Consider the following 11 crystals of three elements. Their shear modulus and density were calculated using SevenNet 0.13.0 at the SevenNet-0 level, and the results are given in the table.

```json
[
  {"crystal": "ScNiGe", "structure": "P-62m", "shear modulus (GPa)": 38, "density (g/cm³)": 6.250},
  {"crystal": "Zn4Cd3O7", "structure": "Imm2", "shear modulus (GPa)": 29, "density (g/cm³)": 5.921},
  {"crystal": "Ti3TaC4", "structure": "Pm-3m", "shear modulus (GPa)": 142, "density (g/cm³)": 7.383},
  {"crystal": "WMoN2", "structure": "P-3m1", "shear modulus (GPa)": 128, "density (g/cm³)": 12.414},
  {"crystal": "LiAgF2", "structure": "P4/mmm", "shear modulus (GPa)": 10, "density (g/cm³)": 4.618},
  {"crystal": "LuScTe2", "structure": "R-3m", "shear modulus (GPa)": 19, "density (g/cm³)": 7.401},
  {"crystal": "TaW2Mo", "structure": "F-43m", "shear modulus (GPa)": 42, "density (g/cm³)": 16.181},
  {"crystal": "MgCdS2", "structure": "P-4m2", "shear modulus (GPa)": 18, "density (g/cm³)": 3.392},
  {"crystal": "TaVC2", "structure": "P4/mmm", "shear modulus (GPa)": 106, "density (g/cm³)": 10.378},
  {"crystal": "BaCaF4", "structure": "R-3m", "shear modulus (GPa)": 21, "density (g/cm³)": 4.032},
  {"crystal": "Ni2RuSi6", "structure": "P-3m1", "shear modulus (GPa)": 12, "density (g/cm³)": 5.117}
]
```

The shear modulus and the density broadly rise together: the crystals with a higher shear modulus are, for the most part, those with a higher density. Compare Ti3TaC4 with TaW2Mo. The shear modulus of Ti3TaC4 is higher (142 GPa against 42 GPa), while its density is lower (7.383 g/cm³ against 16.181 g/cm³).

The 3 crystals that contain tantalum have a mean density of 11.314 g/cm³, while the others average 6.143 g/cm³. No crystal in the table exceeds the density of TaW2Mo, which is 16.181 g/cm³, and none falls below that of MgCdS2, which is 3.392 g/cm³.